Crystals that contain tellurium: Poisson's ratio and minimum optical phonon frequency

In this section I turn to 13 crystals that contain tellurium. Their Poisson's ratio and minimum optical phonon frequency, as listed below, come from calculations with Stillinger-Weber that I carried out in LAMMPS 22 Jul 2025.

| crystal | Poisson's ratio | min. optical phonon at Γ (cm⁻¹) |
|---|---|---|
| Zn2HgTe3 (P1) | 0.3940 | 30.1 |
| Hg3TeS2 (I-4m2) | 0.3558 | 52.0 |
| ZnHg3TeSe2S (Amm2) | 0.3441 | 44.0 |
| HgZnTe2 (P-4m2) | 0.3419 | 64.4 |
| Zn3Te2S (Cm) | 0.3327 | 76.0 |
| Zn5Te4S (R3m) | 0.3290 | 36.9 |
| Zn3Cd2TeS4 (R3m) | 0.3260 | 41.6 |
| Zn6Te5Se (P3m1) | 0.3248 | 30.0 |
| Zn3HgTe2Se2 (Pm) | 0.3247 | 51.8 |
| ZnCd4Te3Se2 (R3m) | 0.2891 | 33.6 |
| Cd4Te3S (Pmm2) | 0.2873 | 58.5 |
| Cd2TeSe (P-4m2) | 0.2807 | 88.5 |
| Zn2Cd4TeS5 (P3m1) | 0.2761 | 40.7 |

For these crystals, Poisson's ratio and minimum optical phonon frequency seem to vary independently of one another. Among the crystals that contain zinc, of which there are 10, the minimum optical phonon frequency averages 44.9 cm⁻¹, while among the rest it averages 66.3 cm⁻¹. I find Cd2TeSe and Zn2Cd4TeS5 almost equal in Poisson's ratio (0.2807 and 0.2761), yet far apart in minimum optical phonon frequency (88.5 cm⁻¹ and 40.7 cm⁻¹).